# Density and volume per atom of crystals that contain scandium

The following table reports the density and volume per atom of 10 crystals that contain scandium. All values were computed at the LDA level with Quantum ESPRESSO 7.5.

| crystal | density (g/cm³) | volume per atom (Å³) |
|---|---|---|
| MgScB4 (Pmmm) | 3.32 | 9.38 |
| ScBN2 (R-3m) | 4.33 | 8.03 |
| ScZr2B6 (R-3m) | 5.50 | 9.80 |
| Sc3Ga5N8 (I-4m2) | 5.10 | 12.11 |
| ScGa2InN4 (P-42m) | 5.83 | 12.65 |
| ScCu2 (I4/mmm) | 6.85 | 13.91 |
| Sc2GeTe2Se2 (Imm2) | 5.54 | 24.67 |
| ScMn2 (P6_3/mmc) | 6.63 | 12.92 |
| Sc5InN6 (P-3m1) | 5.29 | 11.08 |
| ScIn5N6 (P31m) | 6.57 | 14.81 |

The highest density in the table is that of ScCu2, at 6.85 g/cm³, whereas MgScB4, at 3.32 g/cm³, has the lowest. For most of the crystals, a larger volume per atom goes together with a higher density. One departure from the trend involves Sc2GeTe2Se2 and ScMn2: Sc2GeTe2Se2 has the larger volume per atom of the two (24.67 Å³ versus 12.92 Å³) but the lower density (5.54 g/cm³ versus 6.63 g/cm³). Another departure concerns Sc3Ga5N8, whose volume per atom of 12.11 Å³ exceeds the 9.80 Å³ of ScZr2B6, while its density of 5.10 g/cm³ is lower than the 5.50 g/cm³ obtained for ScZr2B6. The density of a crystal is the mean atomic mass divided by the volume per atom. With the mass in u and the volume in Å³, multiplication by 1.6605 gives the density in g/cm³. The 3 crystals that contain boron have a mean density of 4.38 g/cm³, compared with 5.97 g/cm³ for the remainder.